Crystals that contain tantalum: Poisson's ratio, shear modulus, mean nearest-neighbour distance and density

Calculations with r2SCAN in VASP gave the Poisson's ratio, shear modulus, mean nearest-neighbour distance and density listed here. The table holds 20 crystals that contain tantalum.

| crystal | structure | Poisson's ratio | shear modulus (GPa) | mean nearest-neighbour distance (Å) | density (g/cm³) |
|---|---|---|---|---|---|
| TaPd | R-3m | 0.36 | 65 | 2.8498 | 14.56 |
| TaPd | P4/mmm | 0.34 | 78 | 2.8010 | 14.81 |
| TaAlCuPt | F-43m | 0.41 | 38 | 2.6896 | 12.93 |
| TaSi2 | P6_422 | 0.19 | 156 | 2.5668 | 9.09 |
| TiTaSi2 | P4/mmm | 0.33 | 56 | 2.5518 | 7.08 |
| TaCo3 | Cu3Au type | 0.26 | 155 | 2.5473 | 12.71 |
| TiTaSi4 | F222 | 0.19 | 133 | 2.5349 | 6.64 |
| TaS | I4_1md | 0.29 | 102 | 2.5017 | 11.51 |
| TaC | rock salt | 0.23 | 227 | 2.2340 | 14.37 |
| Ta4C3N | Pm-3m | 0.24 | 218 | 2.2259 | 14.57 |
| TaMoN2 | P-6m2 | 0.27 | 196 | 2.2067 | 12.06 |
| Ta2C | CdI2 type | 0.27 | 150 | 2.1917 | 14.95 |
| K2TaNbO6 | P4/mmm | 0.24 | 130 | 2.1666 | 5.76 |
| K2TaNbO6 | Fm-3m | 0.24 | 129 | 2.1636 | 5.83 |
| Ta6CN2 | P312 | 0.28 | 156 | 2.1635 | 15.42 |
| KTaO3 | cubic perovskite | 0.24 | 135 | 2.1635 | 6.98 |
| TaAgO3 | cubic perovskite | 0.31 | 101 | 2.1454 | 8.99 |
| KTaO3 | Cmmm | 0.30 | 69 | 2.1371 | 6.63 |
| TaNbIn2O8 | P2 | 0.33 | 72 | 1.9613 | 7.20 |
| MgTa2O6 | C2/m | 0.32 | 52 | 1.8847 | 7.19 |

Sort the crystals by Poisson's ratio. The shear modulus then mostly falls along the list. So a higher Poisson's ratio tends to go with a lower shear modulus. The tendency does not hold for TaMoN2 and TiTaSi4. The Poisson's ratio is 0.27 for TaMoN2 and 0.19 for TiTaSi4. The shear modulus is 196 GPa for TaMoN2 and 133 GPa for TiTaSi4, so higher for TaMoN2. 3 crystals here contain silicon. Their mean Poisson's ratio is 0.24. For the others, it is 0.29.